Ran 6 crystals of three elements in CP2K with optB88-vdW. The table lists the resulting effective hole mass, effective electron mass and formation energy.

| crystal | structure | hole mass (mₑ) | electron mass (mₑ) | formation energy (eV/atom) |
|---|---|---|---|---|
| Al6BiSb5 | P-4m2 | 0.142 | 0.1 | -0.24 |
| Sc2TeSe2 | R3m | 0.434 | 0.5 | -1.61 |
| HfSeS | P2/m | 0.275 | 0.4 | -1.63 |
| SrGeCl4 | P4/nmm | 1.555 | 0.6 | -1.85 |
| Si3Sn2C5 | P3m1 | 0.547 | 0.4 | 0.38 |
| ZnPbSe2 | P3m1 | 0.458 | 0.4 | -0.52 |

Crystals with a larger effective electron mass mostly have a lower formation energy. Not without exceptions. Sc2TeSe2 is an exception with respect to HfSeS. Its effective electron mass is larger (0.5 mₑ against 0.4 mₑ), but its formation energy is higher (-1.61 eV/atom against -1.63 eV/atom). The formation energy of Si3Sn2C5 is the highest here, 0.38 eV/atom. That of SrGeCl4 is the lowest, -1.85 eV/atom.